Calculated band gap, density and mean nearest-neighbour distance for crystals that contain zinc

The band gap, density and mean nearest-neighbour distance of 9 crystals that contain zinc follow. They were calculated with VASP, using PBEsol.

| crystal | structure | band gap (eV) | density (g/cm³) | mean nearest-neighbour distance (Å) |
|---|---|---|---|---|
| KZn2BO3F2 | R32 | 3.4 | 3.08 | 1.772 |
| Ca3Zn4As4 | Immm | 0.0 | 5.16 | 2.654 |
| MgZn3Se2S2 | Amm2 | 1.7 | 4.25 | 2.380 |
| Zn6SeS5 | P-4m2 | 1.8 | 4.43 | 2.333 |
| Mg3Zn3Cd4Hg2S12 | P31m | 1.2 | 4.55 | 2.423 |
| MgZn2O3 | P31m | 1.4 | 4.74 | 1.972 |
| MgZn3Te4 | P3m1 | 1.3 | 5.19 | 2.645 |
| EuZn2BiP | P3m1 | 0.0 | 7.61 | 2.609 |
| Rb4ZnP2 | R-3m | 0.8 | 3.00 | 2.894 |

The band gap and the mean nearest-neighbour distance tend to move in opposite directions. A larger band gap usually comes with a smaller mean nearest-neighbour distance. An exception: Rb4ZnP2 has a larger band gap than EuZn2BiP (0.8 eV against 0.0 eV). Its mean nearest-neighbour distance is larger all the same (2.894 Å against 2.609 Å).